We calculated the distance to the site's neighbours, change in volume per atom and substitution energy of 13 zirconium-doped crystals with PET-MAD-S 1.6, using UPET. The results are listed below.

| crystal | crystal structure | defect | mean distance to neighbours (Å) | change in volume (%) | substitution energy (eV) |
|---|---|---|---|---|---|
| LaAl6 | P4/nbm | Zr-doped, cell of 28 atoms | 3.1287 | -6.994 | 1.0 |
| LaB6 | Pm-3m | Zr-doped, cell of 56 atoms | 3.1162 | -0.812 | 3.1 |
| LaAs | rock salt | Zr-doped, cell of 54 atoms | 2.8798 | -1.158 | 1.4 |
| Sc5Si3 | P6_3/mcm | Zr-doped, cell of 48 atoms | 2.8448 | 0.010 | 0.1 |
| WSi2 | I4/mmm | Zr-doped, cell of 27 atoms | 2.6667 | 2.176 | 0.5 |
| Hf2Sn2TeS7 | Cm | Zr-doped, cell of 24 atoms | 2.5766 | 0.426 | -0.1 |
| TaB2 | P6/mmm | Zr-doped, +0.75% biaxial strain in the (0001) plane, cell of 24 atoms | 2.4687 | 1.015 | -1.3 |
| HfN | rock salt | Zr-doped, cell of 54 atoms | 2.3096 | 0.192 | -0.2 |
| TaNbC2 | P-6m2 | Zr-doped, cell of 32 atoms | 2.2208 | 0.890 | -0.4 |
| Ti2CN | P4/mmm | Zr-doped, cell of 32 atoms | 2.2180 | 1.920 | 0.6 |
| TiN | rock salt | Zr-doped, cell of 32 atoms | 2.1880 | 1.944 | 0.5 |
| Ti3CN2 | P-3m1 | Zr-doped, cell of 24 atoms | 2.1874 | 2.428 | 0.4 |
| Ta3N5 | Cmcm | Zr-doped, cell of 48 atoms | 2.1648 | 0.677 | -0.5 |

The distance to the site's neighbours is largest for Zr-doped LaAl6, at 3.1287 Å, and smallest for Zr-doped Ta3N5, at 2.1648 Å. There is a tendency for the change in volume per atom to be smaller when the distance to the site's neighbours is larger. The tendency does not hold for Zr-doped WSi2 and Zr-doped Ta3N5. Although Zr-doped WSi2 has a larger distance to the site's neighbours (2.6667 Å against 2.1648 Å), its change in volume per atom of 2.176 % is larger than the 0.677 % of Zr-doped Ta3N5. The mean distance to the site's neighbours is 3.0416 Å among the 3 crystals that contain lanthanum and 2.3845 Å among the rest.